## Hydrogen vacancies: defect formation energy, outward shift of the neighbours and maximum shift of a host atom

What this table holds is the defect formation energy, outward shift of the neighbours and maximum shift of a host atom of 9 hydrogen vacancies. None of it is measured: every value comes from rev-vdW-DF2 calculations run in VASP 6.6.1.

| crystal | crystal structure | defect | defect formation energy (eV) | mean outward shift of neighbours (Å) | max. shift of a host atom (Å) |
|---|---|---|---|---|---|
| ZnCdH4O4 | P2/m | H vacancy (site 2 of 2), cell of 29 atoms | 2.4 | 0.05 | 0.89 |
| MnH2O2 | C2/m | H vacancy, cell of 29 atoms | 0.2 | 0.13 | 0.49 |
| NiH2O2 | P-3m1 | H vacancy, +0.75% biaxial strain in the (0001) plane, cell of 44 atoms | 1.0 | 0.05 | 0.44 |
| Mg3H4O5 | P-3m1 | H vacancy (site 2 of 2), cell of 47 atoms | 2.9 | -0.20 | 0.41 |
| CdH2O2 | P-3m1 | H vacancy, cell of 29 atoms | 2.8 | -0.01 | 0.39 |
| Mg2H2O3 | P-3m1 | H vacancy, cell of 27 atoms | 2.7 | 0.08 | 0.30 |
| As3H5O10 | P-1 | H vacancy (site 1 of 3), cell of 35 atoms | 3.1 | 0.09 | 0.29 |
| AlHO2 | Cmc2_1 | H vacancy, cell of 31 atoms | 3.0 | 0.08 | 0.16 |
| H6C6Br3N | P2_1/m | H vacancy (site 3 of 5), cell of 31 atoms | 2.8 | 0.08 | 0.09 |

If you sort by defect formation energy, the maximum shifts of a host atom tend to drop as you go, so a higher defect formation energy mostly goes with a smaller maximum shift of a host atom. An exception is the H vacancy in Mg3H4O5: its defect formation energy is higher than that of the H vacancy in Mg2H2O3 (2.9 eV against 2.7 eV), yet its maximum shift of a host atom is larger (0.41 Å against 0.30 Å). Likewise, if you compare the H vacancy in As3H5O10 with the H vacancy in H6C6Br3N, you find that the defect formation energy of the H vacancy in As3H5O10 is higher, at 3.1 eV versus 2.8 eV, but the maximum shift of a host atom of the H vacancy in As3H5O10 (0.29 Å) is larger than that of the H vacancy in H6C6Br3N (0.09 Å). The defects here are neutral, and their energies are for atoms exchanged with the pure elements.